Density and lattice parameter a of crystals of space group P3m1 that contain carbon

Here are density and lattice parameter a for 13 crystals of space group P3m1 that contain carbon. Every value was calculated with PET-OMAD-S, using UPET.

| crystal | density (g/cm³) | a (Å) |
|---|---|---|
| HfGe3Pb5C3 | 9.089 | 3.61 |
| Si4GeC | 3.215 | 3.59 |
| Ga2CS | 4.819 | 3.46 |
| TaSi5Ge3C3 | 5.140 | 3.42 |
| Hf5NbAl2C4 | 10.249 | 3.24 |
| Si3PbC4 | 5.822 | 3.22 |
| Zr2MoC2N | 7.588 | 3.21 |
| Si3SnC4 | 4.461 | 3.20 |
| Si7Ge4SnC4 | 4.487 | 3.20 |
| ZrTa3Al2C2 | 10.030 | 3.12 |
| Si3GeC4 | 3.965 | 3.12 |
| Ge5C7 | 5.499 | 2.93 |
| Ta2W3C2N3 | 15.608 | 2.91 |

HfGe3Pb5C3 has the largest lattice parameter a here (3.61 Å), and Ta2W3C2N3 the smallest (2.91 Å). There's no obvious connection between lattice parameter a and density in these numbers. The lattice parameter a goes up steadily along Si3GeC4 3.12 Å, Si3SnC4 3.20 Å, Si3PbC4 3.22 Å, as one element moves down its group. Take Ge5C7 and Ta2W3C2N3: almost equal in lattice parameter a, at 2.93 Å and 2.91 Å, but clearly apart in density, at 5.499 g/cm³ and 15.608 g/cm³.